This table gives the bulk modulus, shear modulus, volume per atom and density of 15 crystals of space group Pm that contain germanium. All values were calculated with MACE-MPA-0 using MACE 0.3.16.

```
crystal        bulk modulus (GPa)  shear modulus (GPa)  volume per atom (Å³)  density (g/cm³)
W2Mo2Si7Ge                  265.0                182.1                 13.72            8.359
ZrSi2GeO8                   230.7                136.3                  9.66            4.984
PtRu3Si3Ge                  192.1                 94.7                 14.43            9.427
Ti3Co2NiSi2Ge               181.3                 78.1                 13.32            6.219
Pt2Ir2SiGe3                 180.2                 67.6                 15.92           13.303
Ti3CoNi2Si2Ge               175.0                 79.3                 13.39            6.181
SiGe4SnN8                   154.5                 57.8                 13.03            5.002
Co2Pd2Si3Ge                 153.9                 63.5                 13.54            7.473
Hf2Si3GeN8                  152.9                 43.9                 12.75            5.823
NiPdPt2Si2Ge2               151.8                 54.8                 15.17           10.351
Ni3PdSi3Ge                  149.2                 65.0                 13.17            6.926
Co2PdPtSiGe3                148.8                 60.9                 14.51            9.520
SiGeSn4N8                   139.4                 38.6                 15.14            5.386
NiPtRu2Ge4                  132.5                 51.5                 15.29           10.136
Si4Ge3Pb4C5                  63.3                 23.7                 18.36            6.891
```

As a rule, though with some exceptions, I find a higher shear modulus for crystals whose bulk modulus is higher. This does not hold for SiGe4SnN8 and Ni3PdSi3Ge. Although the bulk modulus of SiGe4SnN8 is higher (154.5 GPa compared with 149.2 GPa), its shear modulus of 57.8 GPa is lower than the 65.0 GPa of Ni3PdSi3Ge. In this set, the shear modulus is highest for W2Mo2Si7Ge and lowest for Si4Ge3Pb4C5.